# Calculated mean nearest-neighbour distance and formation energy of crystals that contain yttrium

For 9 crystals that contain yttrium, mean nearest-neighbour distance and formation energy were calculated with PET-OMAD-S using UPET 0.3.1. The results are given below. Unlike the other columns, the mean atomic mass does not come from the calculations but from the formula.

| crystal | mean nearest-neighbour distance (Å) | formation energy (eV/atom) | mean atomic mass (u) |
|---|---|---|---|
| YScAl2N4 (P2/m) | 2.1402 | -1.52 | 30 |
| Y2InP3 (P-6m2) | 2.7926 | -0.94 | 64 |
| YSc2In3N6 (Imm2) | 2.2641 | -0.88 | 51 |
| Y2Ru2SiGe (Pmn2_1) | 2.6077 | -0.81 | 80 |
| Cs6Y2ScAs3Se3 (P-62m) | 3.0681 | -0.66 | 99 |
| CaYGeH (P-6m2) | 2.4763 | -0.53 | 51 |
| YAl6Cu6 (Immm) | 2.5697 | -0.37 | 49 |
| YIn4N5 (Immm) | 2.3206 | -0.25 | 62 |
| Y3Mg3Ag2Au (Amm2) | 2.8653 | -0.23 | 84 |

The largest mean nearest-neighbour distance in the table belongs to Cs6Y2ScAs3Se3 (3.0681 Å), the smallest to YScAl2N4 (2.1402 Å). Mean atomic mass and mean nearest-neighbour distance tend to move together here. Crystals with a higher mean atomic mass mostly show a larger mean nearest-neighbour distance. Compared with YAl6Cu6, YIn4N5 has a higher mean atomic mass (62 u against 49 u) but a smaller mean nearest-neighbour distance (2.3206 Å against 2.5697 Å), contrary to the tendency.